Listed here are 9 crystals that contain caesium together with their maximum zone-centre phonon frequency without LO shift, bulk modulus and shear modulus, each value having been calculated at the MACE-MPA-0+D3(BJ) level in MACE 0.3.16. The calculations say nothing about whether all of these crystals can be prepared, and some of them have so far existed only on paper.

<table>
<tr><th>crystal</th><th>max. phonon at Γ, no LO shift (cm⁻¹)</th><th>bulk modulus (GPa)</th><th>shear modulus (GPa)</th></tr>
<tr><td>Cs2Ag2SiGeO6 (C2)</td><td>958.4</td><td>40.9</td><td>19.9</td></tr>
<tr><td>CsLiTa2O6 (Fm-3m)</td><td>860.0</td><td>183.9</td><td>113.1</td></tr>
<tr><td>CsZr2BiO6 (P4/mmm)</td><td>777.5</td><td>156.0</td><td>40.5</td></tr>
<tr><td>Cs3AgO (P6_3/mmc)</td><td>289.2</td><td>12.0</td><td>9.1</td></tr>
<tr><td>CsRbPb2Cl6 (P4/mmm)</td><td>267.6</td><td>23.3</td><td>9.6</td></tr>
<tr><td>Cs2BaPbCl6 (P4/mmm)</td><td>258.7</td><td>21.1</td><td>8.8</td></tr>
<tr><td>CsBaBr2Cl (P4/mmm)</td><td>214.5</td><td>16.0</td><td>6.8</td></tr>
<tr><td>CsZnCl3 (cubic perovskite)</td><td>206.9</td><td>40.8</td><td>20.2</td></tr>
<tr><td>CsLaTe2 (R-3m)</td><td>136.3</td><td>27.0</td><td>15.3</td></tr>
</table>

As a rule, those crystals whose bulk modulus is higher also have a shear modulus that is higher. Not every crystal fits. Cs2Ag2SiGeO6 has a higher bulk modulus than CsZnCl3 (40.9 GPa against 40.8 GPa), but a lower shear modulus (19.9 GPa against 20.2 GPa). Averaged over the 4 crystals that contain oxygen, the shear modulus is 45.6 GPa. For the remaining crystals the average is 12.1 GPa.